Values of defect formation energy and outward shift of the neighbours for point defects in crystals that contain gallium

Each of the 7 point defects in crystals that contain gallium below is given with its defect formation energy and outward shift of the neighbours. These were calculated with SevenNet-l3i5 in SevenNet.

```
crystal       crystal structure                                                               defect  defect formation energy (eV)  mean outward shift of neighbours (Å)
AlGa2As3                  I-4m2                                  Ga-on-Al antisite, cell of 54 atoms                         0.298                                  0.01
Ga2InBi3                   P3m1                                         In vacancy, cell of 23 atoms                         0.734                                 -0.40
GaN                    wurtzite                                   N-on-Ga antisite, cell of 36 atoms                         7.750                                  0.10
AlGaSbP                     R3m                                          P vacancy, cell of 27 atoms                         2.094                                 -0.43
Ga4AsPN2                   P3m1                           Ga vacancy (next to 3 N), cell of 31 atoms                         2.271                                  0.24
Al2Ga3Sb3As2               Imm2                                         As vacancy, cell of 29 atoms                         2.515                                 -0.49
AlGa2Sb3                  I-4m2  Al vacancy, −1% biaxial strain in the (001) plane, cell of 29 atoms                         1.134                                 -0.29
```

The defect formation energy is highest for the N-on-Ga antisite in GaN (7.750 eV) and lowest for the Ga-on-Al antisite in AlGa2As3 (0.298 eV). In this table, the outward shift of the neighbours does not clearly track the defect formation energy. The defects are neutral. Their energies are for atoms exchanged with the pure elements.